Summary of elastic constant C13 and Poisson's ratio for crystals that contain oxygen

The following table contains calculated values of the elastic constant C13 and Poisson's ratio for 10 crystals that contain oxygen. The calculations were performed in UPET 0.3.1 with PET-OMAD-S.

```
crystal	C13 (GPa)	Poisson's ratio
KNbO3 (R3m)	65.89	0.344
SiO2 (I-42d)	13.30	0.040
CdO (P4_2/mnm)	96.86	0.420
SnO2 (I4_1/amd)	113.75	0.365
HfO2 (P4_2/nmc)	57.31	0.324
LiNO3 (R-3c)	13.31	0.205
HfO2 (I4_1/amd)	143.41	0.426
Mg6WSO12 (R-3)	100.69	0.277
ZrO2 (P4_2/nmc)	64.38	0.308
KBrO3 (R3m)	9.51	0.183
```

A tendency is apparent: where the elastic constant C13 is higher, the Poisson's ratio is usually higher as well. One exception is Mg6WSO12, compared with KNbO3. Although the elastic constant C13 of Mg6WSO12 is higher (100.69 GPa against 65.89 GPa), its Poisson's ratio (0.277) is lower than that of KNbO3 (0.344).